**Calculated volume per atom, formation energy and density, crystals of space group C2/m that contain selenium**

For 8 crystals of space group C2/m that contain selenium, the volume per atom, formation energy and density were calculated with optB88-vdW using CP2K. The results are tabulated below. Mean atomic mass was not a result of the runs. It was worked out from each formula.

```
crystal   volume per atom (Å³)  mean atomic mass (u)  formation energy (eV/atom)  density (g/cm³)
NbSnSe4                  25.85                  87.9                      -0.532            5.649
WSn2Se6                  25.97                  99.5                      -0.261            6.359
Hf2TiSe6                 24.49                  97.6                      -1.364            6.619
Hf3TiSe8                 24.70                 101.3                      -1.386            6.807
ZrSn2Se6                 27.20                  89.2                      -0.627            5.443
WSnTe3Se                 32.66                 127.4                      -0.074            6.478
TiSn2Se6                 25.86                  84.3                      -0.540            5.416
WSnTeSe3                 29.25                 111.2                      -0.220            6.311
```

Crystals with a larger volume per atom mostly had a higher formation energy as well. Against this tendency, the formation energy of ZrSn2Se6 (-0.627 eV/atom) was lower than that of NbSnSe4 (-0.532 eV/atom), even though ZrSn2Se6 had the larger volume per atom (27.20 Å³ against 25.85 Å³). Averaged over the 3 crystals that contain tungsten, the volume per atom was 29.29 Å³, against 25.62 Å³ for the rest. The largest volume per atom in the table was found for WSnTe3Se, at 32.66 Å³. The smallest volume per atom was that of Hf2TiSe6, at 24.49 Å³.